**Density, minimum optical phonon frequency and Poisson's ratio of elemental crystals**

For 8 elemental crystals, the table gives the density, minimum optical phonon frequency and Poisson's ratio as calculated with CHGNet 0.3.0 in the chgnet package.

```
crystal,structure,density (g/cm³),min. optical phonon at Γ (cm⁻¹),Poisson's ratio
Ni,hcp,9.08,157.0,0.3412
Ge,P6_3/mmc,5.05,21.2,0.4677
Si,P6_3/mmc,2.29,148.2,0.2538
Al,P6_3/mmc,2.70,53.0,0.4030
Ru,hcp,12.02,82.4,0.4271
Co,hcp,8.98,101.0,0.3500
Ti,P6/mmm,4.57,-47.7,0.4727
Zr,hcp,6.46,41.4,0.4522
```

Crystals with a higher Poisson's ratio mostly have a lower minimum optical phonon frequency. Compare Ni and Si: the Poisson's ratio of Ni is higher (0.3412 against 0.2538), but its minimum optical phonon frequency is higher (157.0 cm⁻¹ against 148.2 cm⁻¹). Of all entries, Ti has the highest Poisson's ratio (0.4727) and Si the lowest Poisson's ratio (0.2538).

In this table a negative frequency denotes an imaginary mode. Its presence means the structure is unstable as given.